PET-OMat-S+D3(BJ) calculations in UPET gave the change in volume per atom and distance to the site's neighbours listed here for 8 point defects in crystals that contain selenium.

| crystal | crystal structure | defect | change in volume (%) | mean distance to neighbours (Å) |
|---|---|---|---|---|
| ZrSnSe4 | P-3m1 | 25% In | 0.236 | 2.7718 |
| MoSeS | P6_3mc | N-doped, cell of 24 atoms | -1.073 | 2.0030 |
| BiSb3Te5Se | R3m | Pb-doped, cell of 40 atoms | -0.423 | 3.1721 |
| HfSeS | Cm | 11.1% Sb | 0.251 | 2.8747 |
| WSe2 | P6_3/mmc | Ga-doped, −4.5% biaxial strain in the (0001) plane, cell of 24 atoms | 0.565 | 2.6159 |
| InSe | R3m | Ge-doped, cell of 28 atoms | -0.910 | 2.5387 |
| SnSeS | P2_1/m | 12.5% Al | -2.597 | 2.5323 |
| WMoSe4 | P-6m2 | V-doped, +2.4% biaxial strain in the (0001) plane, cell of 24 atoms | -0.866 | 2.4991 |

Of all entries, Pb-doped BiSb3Te5Se has the largest distance to the site's neighbours, at 3.1721 Å, while N-doped MoSeS has the smallest, at 2.0030 Å. Broadly, distance to the site's neighbours and change in volume per atom rise together, so a larger distance to the site's neighbours usually means a larger change in volume per atom. Pb-doped BiSb3Te5Se goes against this: its distance to the site's neighbours is larger than that of Ga-doped WSe2 (3.1721 Å against 2.6159 Å), yet its change in volume per atom is smaller (-0.423 % against 0.565 %). Ge-doped InSe and SnSeS with 12.5% Al almost match in distance to the site's neighbours (2.5387 Å against 2.5323 Å). Their changes in volume per atom, -0.910 % and -2.597 %, do not.